### Density and mean nearest-neighbour distance of crystals of three elements

This table gives calculated values of density and mean nearest-neighbour distance for 9 crystals of three elements. The calculations were done with rev-vdW-DF2 in CP2K 2026.2.

\begin{tabular}{lrrr}
\hline
crystal & structure & density (g/cm³) & mean nearest-neighbour distance (Å) \\
\hline
AlB2N3 & Amm2 & 2.470 & 1.522 \\
ZrHfO4 & Pmmn & 8.317 & 2.067 \\
AlGa2N3 & P-3m1 & 6.200 & 2.091 \\
Zr3W3C5 & Cm & 10.683 & 2.133 \\
Zn2PBr & R3m & 4.138 & 2.383 \\
CdZnS2 & P3m1 & 4.386 & 2.407 \\
Ta2PdS6 & C2/m & 6.358 & 2.413 \\
HgZnTe2 & R3m & 6.533 & 2.735 \\
ScAlPd2 & Heusler & 7.357 & 2.753 \\
\hline
\end{tabular}

In this table, the density and the mean nearest-neighbour distance show no clear relation to each other.